**Table of ionisation energy, electron affinity and minimum direct gap for films with (100) faces that contain nitrogen**

The table below lists 19 films with (100) faces that contain nitrogen with their ionisation energy, electron affinity and minimum direct gap, all calculated with r2SCAN in the unnamed plane-wave code.

```
crystal          crystal structure    film  ionisation energy (eV)  electron affinity (eV)  minimum direct gap (eV)
SiGeN2O(100)                  P2_1   9.5 Å                     7.0                     3.5                     3.63
TaZn2N3(100)                Cmc2_1  14.6 Å                     5.8                     3.2                     2.77
Hf2N2O(100)                   C2/m  11.1 Å                     4.9                     2.7                     2.61
GaAlN2(100)                  P-4m2   4.7 Å                     5.5                     3.7                     1.94
Zn2GaNO2(100)               Cmc2_1   9.6 Å                     5.7                     3.8                     1.89
Y2ScInN4(100)                I-4m2  12.0 Å                     3.7                     2.2                     1.58
Sc3GaN4(100)                I4/mmm   6.7 Å                     4.0                     2.6                     1.39
Sc2GaN3(100)                Cmc2_1   5.4 Å                     3.3                     1.9                     1.36
YSc2InN4(100)                I-4m2   9.3 Å                     3.8                     2.5                     1.34
Sc3Al2N5(100)                 C2/m   3.5 Å                     5.0                     3.7                     1.25
Sc4AlN5(100)                  I4/m  10.4 Å                     3.8                     2.9                     1.17
Ga5AsP3N(100)                 Imm2   3.8 Å                     5.2                     4.3                     0.93
AlIn2BN4(100)                  I-4  11.4 Å                     5.2                     4.8                     0.69
Al2GaInN4(100)                 I-4   6.8 Å                     5.1                     4.6                     0.69
YSc4N5(100)                   C2/m  18.8 Å                     3.9                     3.3                     0.58
Sc5AlN6(100)                  C2/m  13.2 Å                     3.4                     2.9                     0.50
MgGa2SiN4(100)               I-42m   9.1 Å                     6.1                     5.7                     0.37
YScInN3(100)                  Imm2  10.0 Å                     3.8                     3.6                     0.21
Sc3GaIn2N6(100)               C2/m   9.7 Å                     4.3                     4.1                     0.19
```

There is a general tendency for the ionisation energy to be higher in crystals whose electron affinity is larger. Compare Al2GaInN4(100) with SiGeN2O(100). Although the electron affinity of Al2GaInN4(100) (4.6 eV) is larger than that of SiGeN2O(100) (3.5 eV), the ionisation energy of Al2GaInN4(100) (5.1 eV) is lower than that of SiGeN2O(100) (7.0 eV). Sc3GaIn2N6(100) and TaZn2N3(100) form a further exception. The electron affinity of Sc3GaIn2N6(100) is larger (4.1 eV against 3.2 eV for TaZn2N3(100)), while the ionisation energy of Sc3GaIn2N6(100) is lower, with 4.3 eV against 5.8 eV. Averaged over the 10 crystals that contain scandium, the ionisation energy is 3.9 eV, compared with 5.6 eV for the remaining crystals. The highest ionisation energy in the table belongs to SiGeN2O(100) (7.0 eV). The lowest ionisation energy belongs to Sc2GaN3(100) (3.3 eV).